## The longitudinal speed of sound, formation energy, band gap and elastic constant C11 of crystals that contain aluminium

For 13 crystals that contain aluminium, the table gives the longitudinal speed of sound, formation energy, band gap and elastic constant C11. These are calculated values, obtained with PBE in VASP 6.6.1.

| crystal | longitudinal speed of sound (km/s) | formation energy (eV/atom) | band gap (eV) | C11 (GPa) |
|---|---|---|---|---|
| AlPd (CsCl type) | 5.43 | −0.865 | 0.000 | 190.9 |
| Ti2Al3 (R-3m) | 6.93 | −0.111 | 0.000 | 154.8 |
| TiAl2Co2 (I4/mmm) | 6.52 | −0.328 | 0.000 | 218.7 |
| AlGaCoRu (P4mm) | 6.21 | −0.446 | 0.000 | 287.9 |
| Li2LaAl (Heusler) | 4.60 | −0.189 | 0.000 | 72.1 |
| AlRu2Mo (Heusler) | 6.16 | −0.305 | 0.000 | 323.4 |
| ScAl2GaN4 (P4mm) | 9.37 | −1.008 | 0.781 | 457.7 |
| ScAlGaN3 (I4mm) | 8.86 | −0.958 | 0.837 | 418.1 |
| AlInS3 (R32) | 5.70 | −0.742 | 1.288 | 137.7 |
| AlGa2N3 (P-3m1) | 8.33 | −0.384 | 1.442 | 487.1 |
| GaAlN2 (R-3m) | 8.87 | −0.586 | 2.145 | 513.9 |
| Al5GaN6 (P31m) | 9.71 | −1.253 | 3.622 | 365.3 |
| Ca4Al6SO12 (I-43m) | 7.34 | −3.006 | 3.727 | 119.2 |

In this table, GaAlN2 has the highest elastic constant C11, at 513.9 GPa, and Li2LaAl the lowest, at 72.1 GPa. As a rule, the longitudinal speed of sound is higher where the elastic constant C11 is higher, with some exceptions. Compare AlRu2Mo and Ca4Al6SO12. The elastic constant C11 is higher for AlRu2Mo (323.4 GPa against 119.2 GPa), but the longitudinal speed of sound of AlRu2Mo is lower (6.16 km/s against 7.34 km/s), contrary to the trend. Comparing AlGa2N3 with Al5GaN6 gives a further exception. The elastic constant C11 is higher for AlGa2N3 (487.1 GPa against 365.3 GPa), but the longitudinal speed of sound of AlGa2N3 is lower (8.33 km/s against 9.71 km/s). Band gaps calculated with PBE are usually smaller than measured ones. Keep in mind that such calculations say nothing about whether every one of these crystals can be made, and some are known only from theory.